I ran r2SCAN+D4 calculations in VASP for 7 crystals that contain arsenic. The table gives the resulting volume per atom, band gap and Young's modulus for each of them.

| crystal | structure | volume per atom (Å³) | band gap (eV) | Young's modulus (GPa) |
|---|---|---|---|---|
| AlB2AsP2 | I-4m2 | 14.9 | 0.87 | 233.75 |
| Ga2AsN | P-4m2 | 16.3 | 0.00 | 161.57 |
| In2AsP | R-3m | 21.6 | 0.00 | 93.92 |
| GaAlAs2 | P3m1 | 22.6 | 1.25 | 113.36 |
| AlGaIn2As2P2 | Pmm2 | 23.9 | 1.21 | 99.38 |
| As2Se3 | C2/m | 24.3 | 0.79 | 47.41 |
| AlGaIn2As4 | Pmm2 | 25.2 | 0.80 | 93.13 |

The Young's modulus ranges from 47.41 GPa for As2Se3 up to 233.75 GPa for AlB2AsP2. A larger volume per atom tends to come with a lower Young's modulus here, although the pattern is not strict. Compare GaAlAs2 with In2AsP: with volume per atom values of 22.6 Å³ and 21.6 Å³, the volume per atom of GaAlAs2 is larger. Its Young's modulus, however, is higher, at 113.36 GPa against 93.92 GPa.

Whether all of these crystals can be made is not something these calculations show. Some of them exist only on paper.